**Table of ionisation energy, electron affinity and minimum direct gap, films that contain lead**

Set: 8 films that contain lead. Quantities: ionisation energy, electron affinity and minimum direct gap. Source: PBEsol calculations in CP2K 2026.2. Before these calculations, the geometries were relaxed with r2SCAN.

```
crystal           crystal structure    film  ionisation energy (eV)  electron affinity (eV)  minimum direct gap (eV)
Mg3SnPb2Se6(010)               C2/m  12.4 Å                     4.3                     3.5                     0.74
CdPb4Te5(110)                  I4/m  21.2 Å                     4.5                     4.1                     0.75
SnPbTeSe(11-20)                 R3m   6.6 Å                     4.5                     4.1                     0.75
Pb6Te5Se(10-10)               P-3m1  11.7 Å                     4.6                     4.1                     0.46
SnPb2Se3(11-20)               P-3m1   4.3 Å                     4.7                     3.4                     1.40
Ba2SnPbO6(100)                 I4/m   5.9 Å                     5.3                     4.2                     1.14
TlPbI3(110)                    Cmcm   4.4 Å                     6.1                     4.4                     1.71
LiGaPb2O6(10-10)              P-31m  14.0 Å                     6.1                     6.0                     0.16
```

The minimum direct gap is largest for TlPbI3(110) and smallest for LiGaPb2O6(10-10). The two values are 1.71 eV and 0.16 eV. No clear trend links the ionisation energy to the minimum direct gap here.